## Density, mean nearest-neighbour distance and formation energy of crystals of space group P6_3/mmc: calculated values

The following table covers 11 crystals of space group P6_3/mmc. The density, mean nearest-neighbour distance and formation energy given there were calculated in MACE with MACE-MPA-0. The column for mean atomic mass requires no calculation, since it follows from the formula.

```
crystal   density (g/cm³)  mean nearest-neighbour distance (Å)  mean atomic mass (u)  formation energy (eV/atom)
LiScO2                2.7                                1.875                 20.97                       -2.98
Ti2AlN                4.3                                2.268                 34.18                       -1.20
Hf2Al3C4              7.5                                2.103                 54.00                       -0.56
CaGa2                 4.7                                2.784                 59.84                       -0.53
ZrP                   5.4                                2.623                 61.10                       -1.38
Mn3Sn                 8.5                                2.476                 70.88                        0.09
Cu3Sn                 8.9                                2.638                 77.34                        0.01
InCoCu                9.0                                2.563                 79.10                        0.19
PbSbO2                7.8                                2.195                 90.24                       -0.91
CoCuPt               13.2                                2.484                105.85                        0.10
DyZnTl               10.5                                2.905                144.09                       -0.32
```

Crystals with a higher density tend, on the whole, to have a higher formation energy as well. This does not hold for PbSbO2 and CaGa2. The density of PbSbO2 is higher, at 7.8 g/cm³ against 4.7 g/cm³, but its formation energy is lower, at -0.91 eV/atom against -0.53 eV/atom.

The tendency does not hold for DyZnTl and Mn3Sn either. Of these two, DyZnTl has the higher density (10.5 g/cm³ versus 8.5 g/cm³), and yet its formation energy of -0.32 eV/atom is lower than that of Mn3Sn, which is 0.09 eV/atom. The 3 crystals that contain copper have a mean formation energy of 0.10 eV/atom, the others one of -0.97 eV/atom.